Table of maximum gap near the Fermi level and defect formation energy for point defects in crystals that contain selenium

For 10 point defects in crystals that contain selenium, the maximum gap near the Fermi level and defect formation energy were calculated with rev-vdW-DF2 using Quantum ESPRESSO. The results are given in the table below.

```
crystal,crystal structure,defect,max. gap near the Fermi level (eV),defect formation energy (eV)
MoSe2,P6_3/mmc,"Mo vacancy, cell of 23 atoms",0.225,5.20
Sb4Te2Se3S,Cm,"Te-on-Se antisite (site 1 of 3), cell of 30 atoms",0.277,0.29
Mo2Te3Se,P3m1,"Mo-on-Te antisite (site 3 of 3), cell of 24 atoms",0.285,3.96
WMoTeSe3,P3m1,"Te vacancy, cell of 23 atoms",0.531,2.00
GeSnSe2,Pmc2_1,"Sn vacancy, cell of 31 atoms",0.542,2.00
W2TeSe3,P-3m1,"Te vacancy, cell of 35 atoms",0.561,1.87
Ge3SnSe4,Pm,"Ge vacancy (site 1 of 3), cell of 31 atoms",0.578,1.52
Ge4TeSe2S,Pm,"Te-on-Se antisite (site 2 of 2), cell of 32 atoms",0.622,0.45
CdPbSe2,P3m1,"Cd-on-Pb antisite (site 2 of 2), cell of 32 atoms",0.804,0.44
Ge2SeS,Pmn2_1,"S-on-Se antisite, +2.4% biaxial strain in the (010) plane, cell of 32 atoms",1.187,-0.23
```

With 1.187 eV, the S-on-Se antisite in Ge2SeS showed the largest maximum gap near the Fermi level of all entries. At the other end, the maximum gap near the Fermi level of the Mo vacancy in MoSe2 was 0.225 eV. On the whole, the maximum gap near the Fermi level and the defect formation energy moved in opposite directions: crystals whose maximum gap near the Fermi level was larger mostly had a lower defect formation energy. For the Te vacancy in W2TeSe3 and the Te-on-Se antisite in Sb4Te2Se3S, the relation was reversed: the Te vacancy in W2TeSe3 had the larger maximum gap near the Fermi level (0.561 eV, compared with 0.277 eV), yet its defect formation energy (1.87 eV) was higher than that of the Te-on-Se antisite in Sb4Te2Se3S (0.29 eV). All defects were neutral, and their energies refer to atoms exchanged with the pure elements.